Here are the lattice parameter c, mean nearest-neighbour distance and basal-plane lattice thermal conductivity at 300 K for 13 crystals with the wurtzite structure. All values were calculated with PET-OMat-S, using UPET 0.3.1.

```
crystal	c (Å)	mean nearest-neighbour distance (Å)	basal-plane lattice thermal conductivity at 300 K (W/(m K))
BeO	4.420	1.6599	298
BAs	5.614	2.0825	893
BeS	5.667	2.1115	124
InN	5.794	2.1844	107
AlP	6.373	2.3827	82
MgS	6.475	2.4645	33
BeTe	6.573	2.4517	62
GaAs	6.683	2.4886	29
CdSe	7.158	2.6870	8
InAs	7.174	2.6797	21
GaSb	7.203	2.6893	17
InSb	7.674	2.8717	9
InBi	7.919	2.9671	5
```

BAs has the highest basal-plane lattice thermal conductivity at 300 K in the table, 893 W/(m K), and InBi the lowest, 5 W/(m K). Crystals with a larger mean nearest-neighbour distance mostly have a lower basal-plane lattice thermal conductivity at 300 K.

This does not hold for BAs and BeO. Although BAs has a larger mean nearest-neighbour distance, 2.0825 Å against 1.6599 Å, its basal-plane lattice thermal conductivity at 300 K of 893 W/(m K) is higher than the 298 W/(m K) of BeO. In the series InAs 21 W/(m K), InSb 9 W/(m K), InBi 5 W/(m K), only one element changes, moving down a group of the periodic table, and the basal-plane lattice thermal conductivity at 300 K falls at every step. Although BAs and BeS are close in mean nearest-neighbour distance (2.0825 Å against 2.1115 Å), their basal-plane lattice thermal conductivities at 300 K are well apart, at 893 W/(m K) and 124 W/(m K).